I used CP2K 2026.2 with PBE to calculate the work function and density of states near the Fermi level for 8 films that contain titanium. The table gives the values I obtained.

```
crystal          crystal structure                    film  work function (eV)  DOS within 0.2 eV of the Fermi level (states/eV per atom)
TiPd(001)                     Pmma                   9.8 Å               3.911                                                        1.2
ZrTiN2(110)                 P4/mmm                   6.7 Å               2.542                                                        0.4
HfTi2CN2(010)                 Immm                   6.7 Å               3.051                                                        0.3
Zr2TiTaSi4(100)                  –  8 Å, Ta at the surface               3.973                                                        0.6
TiMo(010)                     Cmmm                   4.7 Å               4.472                                                        1.4
TiGe2(001)                    Fddd                   8.8 Å               4.024                                                        1.0
Ti3Sn(001)                    Cmcm                   4.7 Å               4.347                                                        2.0
ZrTiW2N2(010)                 Amm2                   3.5 Å               4.456                                                        1.0
```

As far as I can see, the work function tends to be larger where the density of states near the Fermi level is higher, with some exceptions. For TiPd(001) and TiGe2(001), the relation is reversed. The density of states near the Fermi level of TiPd(001) is higher (1.2 states/eV per atom against 1.0 states/eV per atom), but its work function is smaller (3.911 eV against 4.024 eV). The mean density of states near the Fermi level is 0.6 states/eV per atom among the 3 crystals that contain nitrogen and 1.2 states/eV per atom among those that do not.